I ran MACE-MPA-0+D3(BJ) calculations in MACE 0.3.16 for 17 crystals that contain gallium and collected their density, Young's modulus and bulk modulus in the table below.

\begin{tabular}{lrrr}
\hline
crystal & density (g/cm³) & Young's modulus (GPa) & bulk modulus (GPa) \\
\hline
YAlGaN3 (Cm) & 4.94 & 175 & 162 \\
Sc4GaN5 (R-3m) & 4.91 & 358 & 218 \\
ZnGa6SiN8 (Pm) & 5.80 & 250 & 168 \\
GaP (wurtzite) & 4.11 & 105 & 85 \\
Ga8Se7S (Cm) & 4.89 & 52 & 36 \\
Al2GaAs2P (Cm) & 3.85 & 102 & 89 \\
YGaO3 (C2/m) & 5.03 & 138 & 129 \\
GdGaO3 (R3c) & 8.11 & 117 & 141 \\
Ga4Te3S (Cm) & 5.26 & 48 & 31 \\
Al5Ga2As7 (C2) & 4.15 & 94 & 85 \\
AlGaInP3 (C222) & 3.82 & 102 & 87 \\
GaIn5As6 (Pm) & 5.45 & 57 & 58 \\
Sc3Ga5N8 (I-4m2) & 4.97 & 156 & 148 \\
AlGaIn2Se2S2 (Pm) & 4.42 & 47 & 31 \\
AlGa9In2Se3S9 (P31m) & 4.12 & 55 & 35 \\
Al2Ga9InSe3S9 (P31m) & 3.93 & 56 & 37 \\
AlGa5As6 (C222) & 5.00 & 94 & 76 \\
\hline
\end{tabular}

There is no consistent pattern linking density to Young's modulus among these entries. No crystal in the table exceeds GdGaO3 in density (8.11 g/cm³), and none falls below AlGaInP3 (3.82 g/cm³).